We calculated the formation energy and density of 13 crystals that contain silver with r2SCAN in the unnamed code, and the results are listed below.

| crystal | structure | formation energy (eV/atom) | density (g/cm³) |
|---|---|---|---|
| AgAuSn | R3m | 0.08 | 11.46 |
| In2CdAg5 | I4/mmm | -0.03 | 9.71 |
| NaCuAg2I4 | P-42m | -0.65 | 4.80 |
| Co2AgW | P4/mmm | 0.65 | 13.10 |
| CdCuAgSnSe4 | I-4 | -0.43 | 5.69 |
| Al8Cu2AgAu | C222 | -0.09 | 5.63 |
| LaAgPbTeO6 | F-43m | -1.53 | 7.87 |
| LaAg2 | P6/mmm | -0.29 | 7.94 |
| La2MgCdAg4 | P4/mmm | -0.26 | 7.47 |
| AlGa2Ag3S6 | P31m | -0.62 | 5.05 |
| Al2GaAg3S6 | P31m | -0.74 | 4.78 |
| AgAuPt | C2/c | -0.01 | 16.69 |
| Ca3Ag3As2P | P-6 | -0.90 | 5.52 |

Of all the crystals in the table, AgAuPt has the highest density at 16.69 g/cm³, while Al2GaAg3S6 has the lowest density at 4.78 g/cm³. On the whole, crystals with a higher density also have a higher formation energy, though not every pair follows this. Not all crystals follow this pattern. The density is higher for LaAgPbTeO6 (7.87 g/cm³) than for AlGa2Ag3S6 (5.05 g/cm³), whereas the formation energy of LaAgPbTeO6 (-1.53 eV/atom) is lower than that of AlGa2Ag3S6 (-0.62 eV/atom). On average, the density is 11.26 g/cm³ for the 3 crystals that contain gold and 7.19 g/cm³ for the rest.